**Calculated volume per atom, c-axis product of resistivity and mean free path and density in crystals that contain cadmium**

Calculated volume per atom, c-axis product of resistivity and mean free path and density are given here for 10 crystals that contain cadmium. The method is PBEsol, and the program is VASP. No calculation enters the mean atomic mass. It is fixed by the composition.

| crystal | structure | volume per atom (Å³) | c-axis product of resistivity and mean free path (×10⁻¹⁶ Ω m²) | density (g/cm³) | mean atomic mass (u) |
|---|---|---|---|---|---|
| Be5Cd | R32 | 10.247 | 30.9 | 4.253 | 26 |
| LaCd2Ge2 | P-3m1 | 24.171 | 14.5 | 6.994 | 102 |
| TlCd | P4/mmm | 25.164 | 7.8 | 10.452 | 158 |
| CdAu | NiAs type | 21.697 | 11.7 | 11.839 | 155 |
| SrCd4 | I4/mmm | 25.902 | 12.6 | 6.889 | 107 |
| CdRh | NiAs type | 19.481 | 4.2 | 9.177 | 108 |
| BeCd5 | R32 | 18.910 | 12.9 | 8.358 | 95 |
| Zr2Cd | I4/mmm | 21.362 | 15.4 | 7.640 | 98 |
| HfCd3 | I4/mmm | 20.342 | 10.5 | 10.525 | 129 |
| CdCuP | P6_3/mmc | 16.591 | 17.3 | 6.904 | 69 |

Of the crystals in the table, Be5Cd has the largest c-axis product of resistivity and mean free path, at 30.9 ×10⁻¹⁶ Ω m². The smallest c-axis product of resistivity and mean free path belongs to CdRh, at 4.2 ×10⁻¹⁶ Ω m². Crystals with a higher mean atomic mass mostly have a smaller c-axis product of resistivity and mean free path. The rule has exceptions. The tendency fails for CdAu and CdRh. The mean atomic mass is 155 u for CdAu and 108 u for CdRh. The c-axis product of resistivity and mean free path is 11.7 ×10⁻¹⁶ Ω m² for CdAu and 4.2 ×10⁻¹⁶ Ω m² for CdRh, so that of CdAu is larger.